Computed elastic constant C13, elastic constant C33, elastic constant C44 and formation energy of crystals of space group R-3m

For 13 crystals of space group R-3m, the table gives the elastic constant C13, elastic constant C33, elastic constant C44 and formation energy calculated with PET-OMAD-S in UPET 0.3.1.

| crystal | C13 (GPa) | C33 (GPa) | C44 (GPa) | formation energy (eV/atom) |
|---|---|---|---|---|
| AlW2C | 184 | 396.07 | 0.06 | 0.01 |
| Sr2CdHg4Sn | 31 | 64.59 | 8.10 | -0.46 |
| CsYS2 | 27 | 89.10 | 25.52 | -1.92 |
| Ti3SiS8 | 27 | 116.87 | 26.64 | -1.13 |
| Mg12BiAs6P | 30 | 80.37 | 30.27 | -0.39 |
| Cd4TeS3 | 55 | 108.31 | 35.72 | -0.45 |
| Mg8Te3Se4S | 36 | 104.87 | 39.18 | -1.08 |
| TiSnN2 | 87 | 307.57 | 41.01 | -0.61 |
| Mg8TeSe4S3 | 37 | 117.08 | 43.18 | -1.25 |
| Ge2SeS | 53 | 91.08 | 58.95 | -0.26 |
| Al4SiC2 | 80 | 234.49 | 71.52 | 0.02 |
| Zr3Nb2N5 | 214 | 367.83 | 186.67 | -1.65 |
| Hf2Ti2VN5 | 191 | 406.83 | 190.81 | -1.76 |

Of all entries, Hf2Ti2VN5 has the highest elastic constant C33, at 406.83 GPa, and Sr2CdHg4Sn the lowest, at 64.59 GPa. Crystals with a higher elastic constant C13 mostly have a higher elastic constant C33 as well. One exception is Ge2SeS: its elastic constant C13 is higher than that of Ti3SiS8 (53 GPa against 27 GPa), yet its elastic constant C33 is lower (91.08 GPa against 116.87 GPa). Of the crystals in the table, 3 contain nitrogen. Their mean elastic constant C33 is 360.74 GPa, while the remaining ones average 140.28 GPa.

It remains open from these calculations whether each crystal can be made. Several of them exist only on paper.